### Computed ionisation energy, surface energy, electron affinity and minimum direct gap for films that contain chlorine

Using VASP at the PBEsol level, the ionisation energy, surface energy, electron affinity and minimum direct gap were worked out for 12 films that contain chlorine, as the table shows.

<table>
<tr><th>crystal</th><th>crystal structure</th><th>film</th><th>ionisation energy (eV)</th><th>surface energy (J/m²)</th><th>electron affinity (eV)</th><th>minimum direct gap (eV)</th></tr>
<tr><td>Cd2PCl(11-20)</td><td>P3m1</td><td>6.4 Å</td><td>5.428</td><td>0.27</td><td>4.264</td><td>1.16</td></tr>
<tr><td>Rb4HCl3(110)</td><td>P4/mmm</td><td>6.5 Å</td><td>3.960</td><td>0.11</td><td>0.920</td><td>3.13</td></tr>
<tr><td>GeSnPCl(11-20)</td><td>R3m</td><td>5.9 Å</td><td>4.835</td><td>0.41</td><td>4.487</td><td>0.61</td></tr>
<tr><td>CsTlICl(110)</td><td>P4mm</td><td>13.7 Å</td><td>4.883</td><td>0.08</td><td>2.011</td><td>2.87</td></tr>
<tr><td>Al2Ga2P3Cl3(100)</td><td>C2</td><td>10.2 Å</td><td>5.513</td><td>0.49</td><td>4.211</td><td>1.49</td></tr>
<tr><td>K3Na2Cl5(100)</td><td>Immm</td><td>8.3 Å</td><td>5.895</td><td>0.29</td><td>1.598</td><td>4.30</td></tr>
<tr><td>YH2Cl(11-20)</td><td>P6/mmm</td><td>7.6 Å</td><td>5.115</td><td>0.55</td><td>3.501</td><td>1.61</td></tr>
<tr><td>CsHClF(010)</td><td>Ima2</td><td>10.3 Å</td><td>6.642</td><td>0.12</td><td>1.644</td><td>5.00</td></tr>
<tr><td>KTlCl2(10-10)</td><td>P-3m1</td><td>15.0 Å</td><td>6.098</td><td>0.15</td><td>2.489</td><td>3.61</td></tr>
<tr><td>Ca2NCl(11-20)</td><td>R-3m</td><td>5.4 Å</td><td>2.791</td><td>1.10</td><td>2.126</td><td>0.76</td></tr>
<tr><td>K2Na3Cl5(100)</td><td>I4/mmm</td><td>8.4 Å</td><td>6.034</td><td>0.25</td><td>1.690</td><td>4.34</td></tr>
<tr><td>Na5BrCl4(11-20)</td><td>R-3m</td><td>4.0 Å</td><td>6.308</td><td>0.29</td><td>2.017</td><td>4.29</td></tr>
</table>

The largest electron affinity belonged to GeSnPCl(11-20) (4.487 eV), the smallest to Rb4HCl3(110) (0.920 eV). Where the electron affinity was larger, the minimum direct gap was usually smaller. Not every pair followed this tendency. K2Na3Cl5(100) had the larger electron affinity (1.690 eV against 0.920 eV for Rb4HCl3(110)), yet its minimum direct gap was larger: 4.34 eV against 3.13 eV. The expected order also failed to hold for Al2Ga2P3Cl3(100) and Ca2NCl(11-20). It was Al2Ga2P3Cl3(100) that had the larger electron affinity, 4.211 eV against 2.126 eV, but the minimum direct gap of Al2Ga2P3Cl3(100) was larger, 1.49 eV against 0.76 eV for Ca2NCl(11-20). For the 3 crystals that contain phosphorus, the average electron affinity was 4.321 eV. The remaining crystals averaged 2.000 eV.